### Summary of mean nearest-neighbour distance, formation energy and density across crystals that contain titanium

Calculated mean nearest-neighbour distance, formation energy and density for 10 crystals that contain titanium are tabulated here. Method: LDA, program: SIESTA 5.4.2. The mean atomic mass is not a calculated result. It follows from the formula.

| crystal | structure | mean atomic mass (u) | mean nearest-neighbour distance (Å) | formation energy (eV/atom) | density (g/cm³) |
|---|---|---|---|---|---|
| Ti2AlSb | Pmmm | 61.12 | 2.8054 | -0.3429 | 6.0 |
| TiPtSe4 | P2_1/m | 93.14 | 2.5218 | -0.7294 | 7.5 |
| Ti3TaSi4 | Pm | 54.61 | 2.4560 | -0.8021 | 6.4 |
| Hf3TiSe8 | Cmmm | 101.26 | 2.6885 | -0.9397 | 7.8 |
| ZrTiSn2S8 | P2/m | 52.75 | 2.4981 | -1.1235 | 4.3 |
| Ti4CN | P2/c | 36.25 | 2.0476 | -1.2364 | 4.8 |
| TiRuBi2O6 | R3 | 66.29 | 2.0499 | -1.9667 | 9.4 |
| ZrHfTiN3 | P3m1 | 59.93 | 2.1805 | -2.3846 | 9.3 |
| CdTiO3 | Pnma | 41.65 | 2.0038 | -2.7075 | 6.5 |
| Sr2HfTiO6 | P4/mmm | 49.76 | 2.1136 | -3.7452 | 6.6 |

In most cases a higher formation energy comes with a larger mean nearest-neighbour distance. The comparison between Ti4CN and ZrHfTiN3 breaks the pattern. The formation energy is -1.2364 eV/atom for Ti4CN and -2.3846 eV/atom for ZrHfTiN3, but the mean nearest-neighbour distance of Ti4CN, 2.0476 Å, is smaller than the 2.1805 Å found for ZrHfTiN3. Ti2AlSb has the largest mean nearest-neighbour distance (2.8054 Å), CdTiO3 the smallest (2.0038 Å).

Densities here are likely slightly high, since LDA usually underestimates volumes a little.